Below are density and mean nearest-neighbour distance for 12 crystals of space group Cm. The values were computed with PET-OMAD-S, using UPET 0.3.1. Unlike the other values, the mean atomic mass is not computed. It is derived from the formula.

| crystal | density (g/cm³) | mean nearest-neighbour distance (Å) | mean atomic mass (u) |
|---|---|---|---|
| Ga3InBi2SbP | 6.40 | 2.55 | 111.84 |
| TaMoAs4 | 9.32 | 2.57 | 96.10 |
| In2CdSnAs3P | 5.43 | 2.57 | 89.56 |
| Al6Ga4InBSb12 | 4.98 | 2.58 | 84.48 |
| Ge3Sn | 5.46 | 2.51 | 84.15 |
| In7As3P4 | 5.14 | 2.56 | 82.31 |
| Al2Ga4SbAs5 | 4.84 | 2.47 | 69.10 |
| Al2Ga3As4P | 4.43 | 2.42 | 59.38 |
| Al3GaAs3P | 3.80 | 2.41 | 50.80 |
| Si7Pb | 3.81 | 2.39 | 50.47 |
| Y2ScNbO7 | 4.15 | 1.96 | 38.88 |
| CaMgC4 | 2.27 | 1.62 | 18.74 |

The density of TaMoAs4, 9.32 g/cm³, is the highest in the table. That of CaMgC4, 2.27 g/cm³, is the lowest. In most cases, the higher the mean atomic mass, the higher the density. Al3GaAs3P and Y2ScNbO7 depart from this. The mean atomic mass of Al3GaAs3P is higher (50.80 u against 38.88 u), but its density is lower (3.80 g/cm³ against 4.15 g/cm³). Larger volume per atom makes Al3GaAs3P less dense than Y2ScNbO7: 22.204 Å³ against 15.553 Å³. This outweighs the heavier atoms of Al3GaAs3P, since density is mean atomic mass over volume per atom. Whether each crystal can be synthesized is not established by these calculations, and some are known only on paper.